**Lattice parameter b, band gap and volume per atom of crystals of space group Pm that contain nitrogen**

The table lists the lattice parameter b, band gap and volume per atom of 6 crystals of space group Pm that contain nitrogen, calculated with PBE+D3(BJ) in CP2K. Mean atomic masses are taken from the formulae, not from the calculations. As a rule, band gaps from PBE+D3(BJ) come out smaller than measured.

| crystal | b (Å) | mean atomic mass (u) | band gap (eV) | volume per atom (Å³) |
|---|---|---|---|---|
| Ga3AlN4 | 3.182 | 36.5 | 2.239 | 11.35 |
| AlB7P2N6 | 2.567 | 15.5 | 0.000 | 11.75 |
| Si3Ge2SnN8 | 3.058 | 32.9 | 2.627 | 12.03 |
| Si2Ge3SnN8 | 3.091 | 36.1 | 2.226 | 12.35 |
| GeSn5N8 | 3.402 | 55.6 | 0.238 | 15.98 |
| AlIn3As2N2 | 3.663 | 68.7 | 0.000 | 19.20 |

Sorted by mean atomic mass, the crystals fall in exactly the same order as sorted by lattice parameter b, without exception.